Below are 15 crystals of four elements with their bulk modulus, density, transverse speed of sound and Poisson's ratio. Each value was computed in MACE 0.3.16 at the MACE-MPA-0 level.

| crystal | bulk modulus (GPa) | density (g/cm³) | transverse speed of sound (km/s) | Poisson's ratio |
|---|---|---|---|---|
| NiIrSiGe (Pmm2) | 147.5 | 10.8 | 1.87 | 0.3821 |
| La2TiSnO6 (R-3) | 97.7 | 6.1 | 1.98 | 0.3868 |
| AlGa3Sb3As (R3m) | 50.8 | 5.0 | 2.28 | 0.2827 |
| AlGa2Sb2As (P3m1) | 53.4 | 4.9 | 2.33 | 0.2861 |
| MgSnSeC (Amm2) | 70.0 | 4.7 | 2.48 | 0.3205 |
| GaIn2Cu3O6 (P-3m1) | 122.8 | 6.0 | 2.56 | 0.3543 |
| TaNb2AlCo8 (R3m) | 220.7 | 9.6 | 2.71 | 0.3557 |
| NaLi5MnCl8 (Immm) | 29.5 | 2.2 | 2.73 | 0.2632 |
| AlGa5As5P (P3m1) | 73.0 | 4.7 | 2.73 | 0.2949 |
| ScHfAlGa (Imma) | 92.3 | 7.1 | 2.84 | 0.2424 |
| Co6Ni2SiGe3 (Pm) | 199.7 | 8.7 | 2.99 | 0.3273 |
| Al2B2SbP3 (Fmm2) | 87.1 | 3.4 | 3.24 | 0.3178 |
| Li2MnCoP2 (P-4m2) | 71.3 | 3.9 | 3.35 | 0.2446 |
| Ba2TiRuO6 (Fm-3m) | 167.9 | 6.5 | 3.62 | 0.2829 |
| TiTa2Si4Ge2 (C2) | 199.0 | 8.3 | 3.99 | 0.2287 |

In most cases, where the bulk modulus is higher, the density is higher. Compare Al2B2SbP3 and AlGa3Sb3As. Al2B2SbP3 has the higher bulk modulus, 87.1 GPa against 50.8 GPa. Its density, 3.4 g/cm³, is still lower than the 5.0 g/cm³ of AlGa3Sb3As. Of all entries, NiIrSiGe shows the highest density, 10.8 g/cm³. At the other end is NaLi5MnCl8, with 2.2 g/cm³.